This table collects calculated transverse speed of sound and mean nearest-neighbour distance for 18 crystals that contain niobium. The calculations used PBEsol and were carried out in the unnamed plane-wave code.

<table>
<tr><th>crystal</th><th>structure</th><th>transverse speed of sound (km/s)</th><th>mean nearest-neighbour distance (Å)</th></tr>
<tr><td>Mg2NbO3</td><td>P-3m1</td><td>4.939</td><td>2.09</td></tr>
<tr><td>K2NbRuO6</td><td>Fm-3m</td><td>4.809</td><td>2.10</td></tr>
<tr><td>TiNbN2</td><td>Pmm2</td><td>5.188</td><td>2.16</td></tr>
<tr><td>Ta2Nb2CN</td><td>P3m1</td><td>3.285</td><td>2.16</td></tr>
<tr><td>Nb3CN</td><td>R3m</td><td>3.805</td><td>2.17</td></tr>
<tr><td>ZrNb2MoN4</td><td>P-6m2</td><td>4.477</td><td>2.18</td></tr>
<tr><td>TiNbC2</td><td>P4/mmm</td><td>5.836</td><td>2.18</td></tr>
<tr><td>TaNb5N6</td><td>P-6m2</td><td>4.740</td><td>2.19</td></tr>
<tr><td>TaNbC2</td><td>Pmma</td><td>3.729</td><td>2.22</td></tr>
<tr><td>NbV2C</td><td>Cmcm</td><td>4.547</td><td>2.23</td></tr>
<tr><td>Nb4Si2CN</td><td>P-3m1</td><td>3.870</td><td>2.30</td></tr>
<tr><td>NbCo6W</td><td>P-6m2</td><td>3.557</td><td>2.46</td></tr>
<tr><td>TaNbMoP3</td><td>P-6</td><td>3.954</td><td>2.48</td></tr>
<tr><td>TiNbSi2</td><td>Immm</td><td>3.563</td><td>2.57</td></tr>
<tr><td>NbZn2</td><td>cubic Laves</td><td>3.366</td><td>2.63</td></tr>
<tr><td>TiNbRuMo</td><td>F-43m</td><td>3.264</td><td>2.70</td></tr>
<tr><td>NbMo2</td><td>P4/mmm</td><td>3.183</td><td>2.74</td></tr>
<tr><td>Nb2W3</td><td>R-3m</td><td>2.630</td><td>2.74</td></tr>
</table>

The largest and smallest values of transverse speed of sound are found for TiNbC2 (5.836 km/s) and Nb2W3 (2.630 km/s) respectively. There is an inverse tendency: where the mean nearest-neighbour distance is larger, the transverse speed of sound is usually lower.

The tendency does not hold for TaNbMoP3 and Ta2Nb2CN. Although TaNbMoP3 has a larger mean nearest-neighbour distance (2.48 Å against 2.16 Å), its transverse speed of sound is higher (3.954 km/s against 3.285 km/s). The mean nearest-neighbour distance is almost equal for Ta2Nb2CN and TiNbC2, at 2.16 Å and 2.18 Å. Their transverse speed of sound differs clearly, with 3.285 km/s against 5.836 km/s.